### Calculated volume per atom and lattice parameter b of crystals of space group Pmmm

Here we give the volume per atom and lattice parameter b of 10 crystals of space group Pmmm. The values come from PET-OMAD-S+D3(BJ) calculations in UPET 0.3.1.

```
crystal        volume per atom (Å³)  b (Å)
HfTi3O8                      10.697   6.53
HfSn3O8                      10.713   5.05
SrHfTiPbO6                   12.624   5.59
Si3GeO8                       8.143   5.98
Cs2GeSnBr3Cl3                31.773   5.56
SrCaTiSnO6                   12.143   5.54
HfTiSi2O8                     9.583   6.29
Mg3ZnO4                       9.240   4.19
KAlAgF5                      14.394   5.44
ZrHfGe2O8                    10.987   6.55
```

Knowing the volume per atom of a crystal here does not tell us much about its lattice parameter b.